### Crystals with the rutile structure: band gap and lattice parameter a

In the table below, 10 crystals with the rutile structure are listed together with their band gap and lattice parameter a, which were calculated with r2SCAN using the unnamed code.

```
crystal  band gap (eV)  a (Å)
TiSe2             0.00   6.18
SiO2              6.51   4.19
SiSe2             0.00   6.15
RuO2              0.00   4.48
ZrO2              4.13   4.87
MgC2              2.91   3.94
TiO2              2.22   4.60
SiS2              0.32   5.69
TiS2              0.00   5.86
IrSe2             0.00   5.65
```

- As a rule, the crystals with the larger lattice parameter a are those with the smaller band gap.
- An exception is found in SiS2 and RuO2: SiS2 has the larger lattice parameter a of the two (5.69 Å against 4.48 Å), yet its band gap is larger than that of RuO2 (0.32 eV against 0.00 eV).
- Along SiO2 4.19 Å, SiS2 5.69 Å, SiSe2 6.15 Å, where only one element moves down its group, each step is accompanied by a rise in the lattice parameter a.